Consider the 18 crystals that contain cadmium in the table below, whose refractive index, bulk modulus and static permittivity have been obtained from PBEsol calculations run in VASP.

| crystal | long-wavelength refractive index | bulk modulus (GPa) | static relative permittivity |
|---|---|---|---|
| MgZnCd2S4 (P3m1) | 2.4 | 63.3 | 8.69 |
| Zn3CdF8 (C2/m) | 1.6 | 98.2 | 8.30 |
| ZrCdO3 (R32) | 2.2 | 151.5 | 21.59 |
| MgZn3Cd2S6 (P31m) | 2.4 | 67.1 | 8.84 |
| Mg2ZnCdS4 (Pm) | 2.2 | 63.2 | 7.92 |
| CaCd2C3N6 (C2/m) | 2.0 | 89.0 | 10.71 |
| Be3CdTe4 (Cm) | 2.8 | 53.5 | 9.44 |
| MgGa4CdO8 (F-43m) | 2.0 | 173.7 | 10.80 |
| MgZnCdS3 (P3m1) | 2.3 | 64.3 | 8.53 |
| Zn3CdS4 (P-43m) | 2.5 | 74.0 | 9.34 |
| Mg3CdO4 (P-43m) | 1.9 | 116.8 | 6.83 |
| Mg2ZnCdS4 (R-3m) | 2.7 | 84.3 | 26.48 |
| Mg3CdTe4 (Cm) | 2.5 | 37.5 | 8.63 |
| MgCd2C3N6 (C2/m) | 2.1 | 99.1 | 10.91 |
| Al2CdS4 (spinel) | 2.5 | 87.3 | 11.12 |
| SrCdF4 (P4/nmm) | 1.6 | 89.8 | 8.02 |
| MgAl4CdO8 (F-43m) | 1.8 | 189.8 | 8.76 |
| Mg2ZnCdO4 (Amm2) | 2.0 | 111.5 | 7.52 |

There is a general tendency for the refractive index to be lower in crystals whose bulk modulus is higher, even if not every pair follows it. One exception is Al2CdS4 compared with Mg2ZnCdS4 (Pm). Its bulk modulus of 87.3 GPa exceeds the 63.2 GPa of Mg2ZnCdS4 (Pm), while its refractive index of 2.5 is higher than the 2.2 of Mg2ZnCdS4 (Pm). The same kind of reversal occurs for ZrCdO3 relative to SrCdF4. Here ZrCdO3 is the crystal with the higher bulk modulus, 151.5 GPa as opposed to 89.8 GPa, while its refractive index turns out to be higher than that of SrCdF4 (2.2 against 1.6). The bulk modulus is highest for MgAl4CdO8, at 189.8 GPa, and lowest for Mg3CdTe4, at 37.5 GPa. Among the crystals, 5 contain oxygen. Their mean bulk modulus is 148.7 GPa, against 74.7 GPa for the others. A similar bulk modulus does not guarantee a similar refractive index. For Zn3CdF8 and MgCd2C3N6 the bulk modulus is 98.2 GPa and 99.1 GPa, but the refractive index is 1.6 and 2.1.